For 13 crystals of 5 elements, the bulk modulus and shear modulus were calculated with MACE-MPA-0, using MACE 0.3.16. The values are collected below.

| crystal | bulk modulus (GPa) | shear modulus (GPa) |
|---|---|---|
| LaDyRu6BC3 (P-6m2) | 234 | 91 |
| HfTiSiSnO8 (Pmmm) | 211 | 102 |
| Zr4Hf2TiNbO16 (Imm2) | 200 | 91 |
| Ba4ZrHf2TiO12 (P4/mmm) | 158 | 94 |
| Ni2PdPtSi3Ge (Pm) | 157 | 67 |
| Zn3AlGa2In3O12 (Cm) | 153 | 57 |
| ScAlGa6In4N12 (Cm) | 127 | 61 |
| La3YTa2Nb2O16 (C2) | 121 | 51 |
| ZrHfSiGeO8 (Pm) | 121 | 55 |
| ZrHf3Te2S2O4 (P1) | 113 | 34 |
| AlGa3SbAs2P (Cm) | 63 | 31 |
| In12BiSb4AsP6 (Cm) | 48 | 17 |
| CsScWMoO8 (P3m1) | 22 | 16 |

Of the crystals in the table, LaDyRu6BC3 has the highest bulk modulus, 234 GPa, and CsScWMoO8 the lowest, 22 GPa. In most cases a crystal whose shear modulus is higher than another's also has a bulk modulus that is higher. Ba4ZrHf2TiO12 and LaDyRu6BC3 go the other way. Although the shear modulus of Ba4ZrHf2TiO12 is higher (94 GPa versus 91 GPa), its bulk modulus of 158 GPa is lower than the 234 GPa found for LaDyRu6BC3. Averaged over the 3 crystals that contain titanium, the bulk modulus is 190 GPa. Over the rest it is 116 GPa.